You'll find 6 crystals of space group Pm that contain chlorine listed below together with their band gap, mean nearest-neighbour distance and lattice parameter c, each calculated with rev-vdW-DF2 using VASP.

| crystal | band gap (eV) | mean nearest-neighbour distance (Å) | c (Å) |
|---|---|---|---|
| VInP2Cl2 | 0.20 | 2.4379 | 8.2147 |
| Ge2Sn2AsS2Cl | 0.33 | 2.5004 | 11.0061 |
| Ge3SnAsS2Cl | 0.47 | 2.5016 | 10.3112 |
| Bi4Se3SCl4 | 1.63 | 2.8175 | 11.4552 |
| Bi4SeS3Cl4 | 1.69 | 2.7615 | 10.2005 |
| WMoCl4O4 | 1.93 | 1.9791 | 7.6948 |

Bi4Se3SCl4 has the largest lattice parameter c in the table, at 11.4552 Å, and WMoCl4O4 the smallest, at 7.6948 Å. On the whole, crystals with a larger lattice parameter c also have a larger mean nearest-neighbour distance, though not without exceptions. Ge2Sn2AsS2Cl goes against this: its lattice parameter c is larger than that of Bi4SeS3Cl4 (11.0061 Å against 10.2005 Å), yet its mean nearest-neighbour distance is smaller (2.5004 Å against 2.7615 Å).